### Calculated bulk modulus, Poisson's ratio, maximum zone-centre phonon frequency without LO shift and transverse speed of sound of crystals of space group Pm that contain nitrogen

This table collects the bulk modulus, Poisson's ratio, maximum zone-centre phonon frequency without LO shift and transverse speed of sound of 15 crystals of space group Pm that contain nitrogen. Each value was calculated in MACE with MACE-MPA-0.

```
crystal      bulk modulus (GPa)  Poisson's ratio  max. phonon at Γ, no LO shift (cm⁻¹)  transverse speed of sound (km/s)
Zr3Nb2Cr3N8               225.5             0.31                                499.88                               3.6
TiRuWN3                   213.8             0.34                                508.05                               2.7
Hf3Nb2Cr3N8               224.9             0.32                                527.46                               3.0
ZrNb3C2N2                 290.7             0.36                                527.92                               3.4
Ti2Nb2CN                  216.1             0.32                                535.61                               3.7
Nb3WC2N2                  337.3             0.34                                546.26                               3.5
Ta2NbCN2                  271.2             0.36                                566.04                               2.7
Sc4GaIn3N8                173.8             0.26                                573.14                               4.0
Ti2Ta2CN                  214.2             0.32                                590.82                               3.0
Ti2V2CN                   236.1             0.31                                618.82                               4.4
Sc2GaAsN4                  78.2             0.32                                658.08                               2.7
ScAl2InN4                 147.4             0.30                                670.03                               4.0
Al2Ga2SbN3                 67.0             0.27                                723.96                               2.7
Zr3Si3N8                  126.3             0.39                                757.48                               2.7
GeSn2N4                   129.7             0.37                                766.42                               2.5
```

The highest bulk modulus in the table belongs to Nb3WC2N2 (337.3 GPa), the lowest to Al2Ga2SbN3 (67.0 GPa). For most pairs of crystals, the one with the higher bulk modulus has the lower maximum zone-centre phonon frequency without LO shift. The comparison of Ta2NbCN2 with TiRuWN3 departs from the trend: the bulk modulus is 271.2 GPa for Ta2NbCN2 and 213.8 GPa for TiRuWN3, but the maximum zone-centre phonon frequency without LO shift is 566.04 cm⁻¹ and 508.05 cm⁻¹, so Ta2NbCN2 has the higher value.